## Density of states near the Fermi level and outward shift of the neighbours across point defects in crystals that contain tin

Here you will find 9 point defects in crystals that contain tin, each with its density of states near the Fermi level and outward shift of the neighbours as calculated in the unnamed code at the r2SCAN+rVV10 level.

```
crystal     crystal structure                                                                   defect  DOS within 0.4 eV of the Fermi level (states/eV per atom)  mean outward shift of neighbours (Å)
Si2GeSnC2                P3m1                               Ge vacancy (site 2 of 2), cell of 47 atoms                                                       0.08                                 -0.54
Si3Ge4Sn                 P3m1                               Si vacancy (site 3 of 3), cell of 31 atoms                                                       0.16                                 -0.14
GeSn5C4                   R3m                                C vacancy (site 4 of 4), cell of 29 atoms                                                       0.21                                 -0.14
MoSnSe2S2                P3m1                               Mo vacancy (site 2 of 2), cell of 35 atoms                                                       0.31                                  0.19
CuAu5Sn6                P-3m1                               Sn vacancy (site 1 of 3), cell of 35 atoms                                                       0.34                                 -0.03
LiMg14Sn                 Amm2                        Li-on-Mg antisite (site 7 of 7), cell of 32 atoms                                                       0.35                                 -0.02
Sn3Te4                   R-3m                        Te-on-Sn antisite (site 2 of 2), cell of 28 atoms                                                       0.45                                  0.01
Ni4CuAuSn2               R-3m  Au-on-Ni antisite (next to 1 Au, 3 Cu, 6 Ni and 4 Sn), cell of 32 atoms                                                       0.46                                  0.04
TaSn2                  I4/mcm                                      Sn-on-Ta antisite, cell of 24 atoms                                                       0.51                                  0.12
```

Looking at the density of states near the Fermi level, the Ge vacancy in Si2GeSnC2 is at the low end of the table with 0.08 states/eV per atom and the Sn-on-Ta antisite in TaSn2 at the high end with 0.51 states/eV per atom. Crystals with a higher density of states near the Fermi level mostly have a larger outward shift of the neighbours as well. The Te-on-Sn antisite in Sn3Te4 does not fit this tendency. Its density of states near the Fermi level is higher than that of the Mo vacancy in MoSnSe2S2 (0.45 states/eV per atom against 0.31 states/eV per atom), yet its outward shift of the neighbours is smaller (0.01 Å against 0.19 Å). On average, the density of states near the Fermi level comes to 0.15 states/eV per atom for the 3 crystals that contain germanium and to 0.40 states/eV per atom for the remaining ones.